Below you will find 10 crystals that contain lanthanum, each with its formation energy, mean nearest-neighbour distance and density of states near the Fermi level as calculated in the unnamed code with PBE.

| crystal | formation energy (eV/atom) | mean nearest-neighbour distance (Å) | DOS within 0.2 eV of the Fermi level (states/eV per atom) |
|---|---|---|---|
| LaYV2O6 (P4/mmm) | -2.75 | 2.0791 | 0.668 |
| LaRu3Si2 (P6/mmm) | -0.63 | 2.5810 | 0.902 |
| LaPrV2O6 (P4/mmm) | -2.84 | 2.0978 | 1.235 |
| La4BiSb (I4mm) | -0.83 | 3.3484 | 1.375 |
| CaLaAg4Ge4 (C2/m) | -0.40 | 2.7147 | 0.315 |
| KLaNb2O6 (P4/mmm) | -2.73 | 2.1834 | 0.297 |
| La2MoN2O2 (P-6m2) | -1.61 | 2.2373 | 0.219 |
| La4InSi4Sn (P4/m) | -0.69 | 2.8258 | 0.458 |
| LaInAs (I4_1md) | -0.74 | 2.9310 | 0.405 |
| La3Ga2In3Tl (P-6) | -0.51 | 3.0277 | 0.612 |

The formation energy and the mean nearest-neighbour distance mostly move together in this table, with a higher formation energy usually meaning a larger mean nearest-neighbour distance. An example that does not fit is CaLaAg4Ge4, whose formation energy of -0.40 eV/atom is higher than the -0.83 eV/atom of La4BiSb, while its mean nearest-neighbour distance, at 2.7147 Å, is smaller than the 3.3484 Å of La4BiSb. A further case is LaRu3Si2 compared with LaInAs. Its formation energy is higher, -0.63 eV/atom rather than -0.74 eV/atom, while its mean nearest-neighbour distance is smaller, 2.5810 Å rather than 2.9310 Å.